**Fermi velocity and maximum atomic spin moment across crystals of space group P3m1**

I ran 9 crystals of space group P3m1 through VASP 6.6.1 at the r2SCAN+rVV10 level. The table gives their Fermi velocity and maximum atomic spin moment. I didn't relax the structures with the method used here. They had been relaxed with PBEsol beforehand. The mean atomic mass isn't a calculated result. It follows from the formula.

| crystal | mean Fermi velocity (×10⁵ m/s) | max. spin moment of an atom (μB) | mean atomic mass (u) |
|---|---|---|---|
| Mn2AsCl | 1.9 | 4.354 | 55 |
| FeCoNi | 3.0 | 2.765 | 58 |
| MnMoAsP | 3.5 | 2.552 | 64 |
| MnWAsP | 3.6 | 2.550 | 86 |
| CrMoN2 | 2.5 | 2.031 | 44 |
| CoNiPt | 3.8 | 2.013 | 104 |
| VGeSnC | 3.4 | 1.553 | 64 |
| CoIrMo2 | 4.1 | 1.525 | 111 |
| NiPdPt | 4.7 | 1.094 | 120 |

There is a rough inverse trend. A larger maximum atomic spin moment mostly comes with a lower Fermi velocity. The trend breaks for MnMoAsP and CrMoN2. Their maximum atomic spin moments are 2.552 μB and 2.031 μB, their Fermi velocities 3.5 ×10⁵ m/s and 2.5 ×10⁵ m/s. So MnMoAsP has the larger maximum atomic spin moment but a higher Fermi velocity.

These calculations do not show whether all of these crystals can be made. Some exist only on paper.